## Crystals that contain gallium, calculated band gaps

This memo covers 10 crystals that contain gallium. Their band gaps were calculated with VASP using RPBE, and the results are tabulated below. The crystal structures were relaxed beforehand with PBEsol. Unlike the other columns, the mean atomic mass is fixed by the formula and not calculated.

| crystal | structure | band gap (eV) | mean atomic mass (u) |
|---|---|---|---|
| Sc2Ga2SiO8 | C2/m | 3.5 | 29.65 |
| GaAlN2 | P3m1 | 2.8 | 31.18 |
| GaAlAs2 | Pmc2_1 | 1.1 | 61.64 |
| Ga2BP3 | Imm2 | 0.8 | 40.53 |
| GaInN2 | P3m1 | 0.3 | 53.14 |
| GaInTe2 | I4/mcm | 0.0 | 109.94 |
| GaInSe2 | I4/mcm | 0.0 | 85.62 |
| Ga2In2TeSe3 | Fmm2 | 0.0 | 91.70 |
| GaIn7Sb7P | Cm | 0.0 | 109.80 |
| GaInSb2 | P3m1 | 0.0 | 107.02 |

There is a general tendency for the mean atomic mass to be lower where the band gap is larger. GaAlAs2 and Ga2BP3 are an exception: the band gap of GaAlAs2 is larger (1.1 eV against 0.8 eV), but its mean atomic mass of 61.64 u is higher than that of Ga2BP3 (40.53 u). Splitting the table, the 6 crystals that contain indium give a mean band gap of 0.0 eV and the others 2.0 eV.